# Calculated gap between filled and empty levels and outward shift of the neighbours for point defects in crystals that contain zinc

This table holds gap between filled and empty levels and outward shift of the neighbours of 9 point defects in crystals that contain zinc, each computed with r2SCAN using the unnamed code.

```
crystal	crystal structure	defect	gap between filled and empty levels (eV)	mean outward shift of neighbours (Å)
ZnHg2TeS2	Imm2	Hg-on-Te antisite, cell of 30 atoms	0.0	0.099
ZnGeSb2	I-42d	Zn vacancy, cell of 31 atoms	0.0	-0.268
ZnCd2Hg2S5	Cm	Cd vacancy (site 1 of 2), cell of 49 atoms	0.0	-0.175
ZnSnP2	P-4m2	P-on-Zn antisite, cell of 32 atoms	0.0	0.034
MgZnCdTe3	P3m1	Zn-on-Mg antisite (site 2 of 2), cell of 48 atoms	1.5	-0.102
Zn2Cd2SeS3	R3m	S vacancy (next to 4 Cd), cell of 31 atoms	1.5	-0.374
HfZn2SnO6	R3	Sn-on-Zn antisite (site 2 of 2), cell of 40 atoms	1.8	0.308
MgZnO2	P-4m2	Mg-on-Zn antisite, cell of 64 atoms	2.6	-0.012
Mg3ZnO4	Cmmm	Zn-on-Mg antisite (site 2 of 2), cell of 32 atoms	4.0	0.023
```

Knowing the gap between filled and empty levels of a crystal here says little about its outward shift of the neighbours. Of the entries, 3 contain cadmium. Their outward shift of the neighbours averages -0.217 Å, that of the others 0.031 Å.